# Table of degree of spin polarisation near the Fermi level and maximum atomic spin moment: crystals of four elements

The following 8 crystals of four elements were calculated with LAK in VASP, and the table reports their degree of spin polarisation near the Fermi level and maximum atomic spin moment. Before these calculations, all structures were relaxed with r2SCAN. The mean atomic mass is not a calculated result but follows directly from the chemical formula.

<table>
<tr><th>crystal</th><th>structure</th><th>degree of spin polarisation (%)</th><th>mean atomic mass (u)</th><th>max. spin moment of an atom (μB)</th></tr>
<tr><td>Sr2NiReO6</td><td>I4/m</td><td>100.0</td><td>51.6</td><td>1.72</td></tr>
<tr><td>Sr2HfRuO6</td><td>I4/m</td><td>100.0</td><td>55.1</td><td>1.43</td></tr>
<tr><td>FeRuBi2O6</td><td>C2/m</td><td>98.4</td><td>67.1</td><td>4.08</td></tr>
<tr><td>Sr2RuSnO6</td><td>P4/mmm</td><td>96.1</td><td>49.1</td><td>1.44</td></tr>
<tr><td>TiTa2Cr2C5</td><td>I4/mmm</td><td>59.0</td><td>57.4</td><td>2.53</td></tr>
<tr><td>SrYFe2O5</td><td>P4/mmm</td><td>58.3</td><td>40.9</td><td>3.96</td></tr>
<tr><td>Mn4AlInB4</td><td>Cmmm</td><td>55.2</td><td>40.5</td><td>2.94</td></tr>
<tr><td>Sr2MnMoO6</td><td>Fm-3m</td><td>7.0</td><td>42.2</td><td>4.08</td></tr>
</table>

The mean atomic masses and degrees of spin polarisation near the Fermi level broadly follow each other: where the mean atomic mass is higher, the degree of spin polarisation near the Fermi level is mostly higher too. One departure concerns TiTa2Cr2C5 and Sr2NiReO6. The mean atomic mass is 57.4 u for TiTa2Cr2C5 and 51.6 u for Sr2NiReO6, while the degree of spin polarisation near the Fermi level is 59.0 % and 100.0 % respectively, so the degree of spin polarisation near the Fermi level of TiTa2Cr2C5 is lower despite the higher mean atomic mass.